Table of Fermi velocity and density of states near the Fermi level for crystals of space group R-3m that contain carbon

This entry holds the Fermi velocity and density of states near the Fermi level of 7 crystals of space group R-3m that contain carbon, as calculated with PBE in SIESTA. All structures had first been relaxed using PBEsol. The mean atomic mass is fixed by the formula and is not an output of the calculations.

```
crystal  mean atomic mass (u)  mean Fermi velocity (×10⁵ m/s)  DOS within 0.2 eV of the Fermi level (states/eV per atom)
VMoC2                      43                             5.1                                                        0.6
TiCrC2                     31                             2.9                                                        0.5
TaMoC2                     75                             5.8                                                        0.4
ZrVC2                      42                             4.1                                                        0.4
TiTaC2                     63                             6.8                                                        0.3
Hf2CO                      96                             7.4                                                        0.3
Hf2CN                      96                             9.3                                                        0.2
```

The highest Fermi velocity in the table belongs to Hf2CN (9.3 ×10⁵ m/s), the lowest to TiCrC2 (2.9 ×10⁵ m/s). In most pairs of crystals, the one with the higher Fermi velocity also has the higher mean atomic mass. Compare TiTaC2 and TaMoC2: Fermi velocity 6.8 ×10⁵ m/s and 5.8 ×10⁵ m/s, mean atomic mass 63 u and 75 u. Here the crystal with the higher Fermi velocity has the lower mean atomic mass, against the trend.